The 14 films that contain magnesium considered here were each calculated with PBE0@PBE, using GPAW, and their minimum direct gap, ionisation energy and electron affinity are collected in the table. Prior to these calculations, all structures were relaxed with PBEsol.

| crystal | crystal structure | film | minimum direct gap (eV) | ionisation energy (eV) | electron affinity (eV) |
|---|---|---|---|---|---|
| Mg3Zn2O5(001) | Immm | 7.5 Å | 3.379 | 5.903 | 2.5 |
| MgZn4S5(100) | I-4 | 4.3 Å | 4.094 | 7.547 | 3.6 |
| Mg4Be2Ge3(111) | – | 11 Å, Be at the surface | 1.700 | 5.444 | 4.0 |
| Mg2CdO3(110) | I4/mmm | 4.4 Å | 4.463 | 6.093 | 2.6 |
| KMgSb(10-10) | P6_3mc | 8.3 Å | 1.958 | 3.324 | 1.4 |
| Sr2MgB2O6(100) | C2/m | 7.9 Å | 5.533 | 6.156 | 0.6 |
| Mg3P2(11-20) | P-3m1 | 8.3 Å | 2.265 | 5.107 | 2.8 |
| Mg2PCl(11-20) | P-6m2 | 4.5 Å | 3.823 | 6.197 | 2.7 |
| MgZn2Te2Se(100) | Imm2 | 6.4 Å | 3.506 | 6.267 | 3.0 |
| Sr2MgH6(10-10) | P-3m1 | 9.4 Å | 3.074 | 3.822 | 0.7 |
| MgZnO2(10-10) | R-3m | 4.3 Å | 3.295 | 5.918 | 2.6 |
| CaMg2Bi2(0001) | P-3m1 | 7.6 Å | 1.909 | 4.541 | 2.6 |
| MgCdSe2(110) | I-42d | 17.0 Å | 3.391 | 7.014 | 3.6 |
| MgSnO2(010) | P2_1/m | 7.0 Å | 3.467 | 5.695 | 2.2 |

Sr2MgB2O6(100) shows the largest minimum direct gap in the set, 5.533 eV, while the smallest minimum direct gap, 1.700 eV, is found for Mg4Be2Ge3(111). On the whole, a higher ionisation energy is accompanied by a larger minimum direct gap. One departure from the trend concerns MgCdSe2(110) and Mg2CdO3(110). With 7.014 eV against 6.093 eV, MgCdSe2(110) has the higher ionisation energy, but its minimum direct gap (3.391 eV) is smaller than that of Mg2CdO3(110) (4.463 eV). Of the crystals in the table, 5 contain oxygen. Their minimum direct gap averages 4.027 eV, against 2.858 eV for the others. Sr2MgB2O6(100) and Mg2PCl(11-20) have nearly the same ionisation energy (6.156 eV and 6.197 eV), yet their minimum direct gap values differ clearly, at 5.533 eV against 3.823 eV.